Listed below are the minimum direct gaps of 11 crystals of space group C2/m that contain oxygen, as calculated in GPAW with LDA. Prior to these calculations, the crystal structures were relaxed with PBE. Whereas the other quantities were calculated, the mean atomic mass is fixed by the chemical formula.

<table>
<tr><th>crystal</th><th>mean atomic mass (u)</th><th>minimum direct gap (eV)</th></tr>
<tr><td>Al2O3</td><td>20.39</td><td>4.674</td></tr>
<tr><td>ScAlO3</td><td>23.99</td><td>3.985</td></tr>
<tr><td>Na2CO3</td><td>17.66</td><td>3.602</td></tr>
<tr><td>Si3GeO8</td><td>23.74</td><td>3.463</td></tr>
<tr><td>YGaO3</td><td>41.33</td><td>3.093</td></tr>
<tr><td>ZnSiO3</td><td>28.29</td><td>2.612</td></tr>
<tr><td>Ba2TaBiO6</td><td>76.06</td><td>2.501</td></tr>
<tr><td>Ga2O3</td><td>37.49</td><td>1.897</td></tr>
<tr><td>Cd2As2O7</td><td>44.24</td><td>1.739</td></tr>
<tr><td>GaInO3</td><td>46.51</td><td>1.356</td></tr>
<tr><td>Na2LiCo3O6</td><td>27.14</td><td>0.736</td></tr>
</table>

On the whole, the minimum direct gap is smaller where the mean atomic mass is higher. Ba2TaBiO6 departs from this tendency: its mean atomic mass is higher than that of Na2LiCo3O6 (76.06 u against 27.14 u), yet its minimum direct gap is larger (2.501 eV against 0.736 eV). The minimum direct gap ranges from 0.736 eV for Na2LiCo3O6 to 4.674 eV for Al2O3.